Crystals that contain iron: volume per atom and degree of spin polarisation near the Fermi level

I ran optB86b-vdW calculations in VASP 6.6.1 for 12 crystals that contain iron, and the table collects the resulting volume per atom and degree of spin polarisation near the Fermi level.

| crystal | structure | volume per atom (Å³) | degree of spin polarisation (%) |
|---|---|---|---|
| MnFeNi6 | P4/mmm | 10.944 | 36 |
| Fe2Ni | Cmme | 11.029 | 0 |
| FeNi3 | Cu3Au type | 10.829 | 61 |
| ZnFe | CsCl type | 12.173 | 50 |
| MnFePd6 | P4/mmm | 14.451 | 14 |
| FeNiPt2 | P4/mmm | 13.478 | 54 |
| ZnCrFeNi | P4mm | 12.395 | 6 |
| CrFeNiCu | P4mm | 11.141 | 22 |
| NbFeTe2Se2 | P-6m2 | 22.634 | 12 |
| FeNiPt | P3m1 | 12.885 | 59 |
| NbFeSe2S2 | P-6m2 | 18.829 | 14 |
| FeNiPdPt | Pmmm | 13.345 | 60 |

If I sort the table by degree of spin polarisation near the Fermi level, FeNi3 comes out on top at 61 % and Fe2Ni at the bottom at 0 %. Here the degree of spin polarisation near the Fermi level and the volume per atom appear to go their own ways. The 3 crystals that contain platinum average 58 % in degree of spin polarisation near the Fermi level. The remaining ones average 24 %.